Computed values of Debye temperature and minimum optical phonon frequency for crystals of two elements

For 14 crystals of two elements, the Debye temperature and minimum optical phonon frequency given below were calculated with MACE-MPA-0, using MACE 0.3.16.

| crystal | structure | elastic Debye temperature (K) | min. optical phonon at Γ (cm⁻¹) |
|---|---|---|---|
| CaIn3 | Cu3Au type | 192.0 | 65.3 |
| CuAg7 | Fm-3m | 218.3 | 49.4 |
| Ge5Pb | P3m1 | 228.4 | 39.0 |
| FeCo3 | C2/m | 384.0 | 98.8 |
| CuRu | R-3m | 388.3 | 120.3 |
| NbZn2 | cubic Laves | 396.5 | 104.0 |
| Ni5Pd2 | Immm | 407.5 | 78.2 |
| TiZn2 | cubic Laves | 413.5 | 88.5 |
| Co3Pd | P-6m2 | 433.5 | 93.3 |
| TaRh3 | Cu3Au type | 448.0 | 114.1 |
| Co2Cu | CdI2 type | 463.8 | 106.2 |
| CoNi3 | C2/m | 514.7 | 134.0 |
| Mn2N | P-31m | 523.6 | 100.5 |
| TiAl3 | I4/mmm | 661.5 | 192.7 |

A higher minimum optical phonon frequency tends to accompany a higher Debye temperature, though not in every case. CuRu and Co3Pd are one exception. CuRu has the higher minimum optical phonon frequency of the two, 120.3 cm⁻¹ compared with 93.3 cm⁻¹, while its Debye temperature, 388.3 K, is lower than that of Co3Pd, 433.5 K. The Debye temperature is highest for TiAl3, at 661.5 K, and lowest for CaIn3, at 192.0 K.